Static permittivity, lattice parameter a and maximum zone-centre phonon frequency without LO shift of crystals with the wurtzite structure

I calculated the static permittivity, lattice parameter a and maximum zone-centre phonon frequency without LO shift of 16 crystals with the wurtzite structure with r2SCAN, running the unnamed code, and set out the values in the table below.

```
crystal  static relative permittivity  a (Å)  max. phonon at Γ, no LO shift (cm⁻¹)
MgTe                             7.30  4.577                                266.74
AgBr                             6.27  4.447                                138.84
AlSb                            11.35  4.355                                324.91
MgSe                             6.73  4.222                                294.82
CdS                              8.91  4.164                                295.26
ZnSe                             9.26  4.001                                213.53
AlP                              9.58  3.866                                438.38
GaP                             11.12  3.842                                375.01
ZnS                              8.40  3.806                                339.36
MgO                              5.76  3.289                                538.92
BP                               8.77  3.191                                815.11
GaN                              9.89  3.183                                696.64
AlN                              8.18  3.107                                739.12
SiC                             10.00  3.075                                846.55
BeO                              6.95  2.690                                897.00
BN                               6.86  2.544                               1144.78
```

The static permittivity ranges from 5.76 for MgO to 11.35 for AlSb. For these crystals, static permittivity and maximum zone-centre phonon frequency without LO shift seem to vary independently of one another. Similar static permittivities do not imply similar maximum zone-centre phonon frequencies without LO shift, as CdS and BP show: 8.91 and 8.77 in static permittivity, but 295.26 cm⁻¹ and 815.11 cm⁻¹ in maximum zone-centre phonon frequency without LO shift. The mean static permittivity is 6.60 for the 3 crystals that contain magnesium and 8.89 for all the others.